Density, lattice parameter a and formation energy of crystals of space group F-43m that contain oxygen

The table below lists the density, lattice parameter a and formation energy of 9 crystals of space group F-43m that contain oxygen, calculated with SevenNet-0 in SevenNet. Not every crystal here is known to be makeable. Calculations of this kind cannot show that, and some of these crystals exist only on paper.

```
crystal	density (g/cm³)	a (Å)	formation energy (eV/atom)
SiGeO4	2.38	7.71	-2.1867
CsClO4	3.00	8.02	-0.6918
NaCaHfNbO6	5.35	8.12	-2.8666
BaCaMgTeO6	5.36	8.08	-2.2726
ZnCuO2	5.54	9.17	-0.9296
BaSrZrNbO6	5.77	8.35	-3.0003
BaSrZrSnO6	6.01	8.37	-2.7608
Cd4SiSnO8	6.43	9.08	-1.4871
NaLaHfPbO6	7.35	8.35	-2.3239
```

- The largest lattice parameter a belongs to ZnCuO2, at 9.17 Å. The smallest belongs to SiGeO4, at 7.71 Å.
- The lattice parameter a and the density broadly follow each other in this table: where one is larger, the other is mostly higher.
- Against the tendency, the density of ZnCuO2 is lower than that of NaLaHfPbO6 (5.54 g/cm³ against 7.35 g/cm³), even though ZnCuO2 has the larger lattice parameter a (9.17 Å against 8.35 Å).